### Work function and density of states near the Fermi level of films that contain ruthenium

The table lists the work function and density of states near the Fermi level of 8 films that contain ruthenium, all calculated with r2SCAN+rVV10 in VASP. The calculations use crystal structures that had already been relaxed with another method, r2SCAN.

| crystal | crystal structure | film | work function (eV) | DOS within 0.2 eV of the Fermi level (states/eV per atom) |
|---|---|---|---|---|
| PtRu(11-20) | WC type | 5.5 Å | 5.018 | 1.60 |
| RuB2(100) | Pmmn | 7.1 Å | 4.935 | 0.29 |
| Ru2P(111) | antifluorite | 9.5 Å | 4.892 | 1.25 |
| Al3Ru2(110) | I4/mmm | 8.7 Å | 4.677 | 0.43 |
| NbAlRu2(110) | P4/mmm | 8.7 Å | 4.649 | 0.50 |
| RuO2(001) | rutile | 4.6 Å | 4.498 | 0.55 |
| NiRuMo(100) | C2/m | 9.3 Å | 4.484 | 0.94 |
| BaRu2As2(101) | I4/mmm | 7.8 Å | 4.215 | 0.79 |

At 5.018 eV, the work function of PtRu(11-20) is the largest in the table. At the other end stands BaRu2As2(101), whose work function of 4.215 eV is the smallest. The work function does not follow the density of states near the Fermi level in any clear way here.